This record gives calculated substitution energy, density of states near the Fermi level and maximum atomic spin moment for 8 nickel-doped crystals. The calculations were run in VASP with r2SCAN.

```
crystal   crystal structure                      defect  substitution energy (eV)  DOS within 0.4 eV of the Fermi level (states/eV per atom)  max. spin moment of an atom (μB)
Fe3Ge            Cu3Au type  Ni-doped, cell of 32 atoms                     0.050                                                        0.5                              2.73
CuRh2Si             Heusler  Ni-doped, cell of 32 atoms                     0.271                                                        0.4                              0.91
MnGaCo2             Heusler  Ni-doped, cell of 32 atoms                    −0.600                                                        0.7                              3.12
GaFe3              P6_3/mmc  Ni-doped, cell of 24 atoms                    −0.263                                                        0.6                              2.67
FeGe2                I4/mcm  Ni-doped, cell of 24 atoms                    −0.104                                                        0.4                              2.03
TiCrN2               P4/mmm  Ni-doped, cell of 32 atoms                     1.704                                                        0.3                              2.77
CaCo2As2             I4/mmm  Ni-doped, cell of 25 atoms                    −0.293                                                        0.5                              1.01
TiN               rock salt  Ni-doped, cell of 32 atoms                     4.305                                                        0.4                              1.46
```

Crystals with a higher substitution energy generally had a lower density of states near the Fermi level. The trend did not hold for Ni-doped Fe3Ge compared with Ni-doped FeGe2. Although Ni-doped Fe3Ge had the higher substitution energy (0.050 eV versus −0.104 eV), its density of states near the Fermi level (0.5 states/eV per atom) was higher than that of Ni-doped FeGe2 (0.4 states/eV per atom). The substitution energy ranged from −0.600 eV for Ni-doped MnGaCo2 to 4.305 eV for Ni-doped TiN.

Each defect was neutral, and the pure elements served as the reservoir for exchanged atoms in the energies.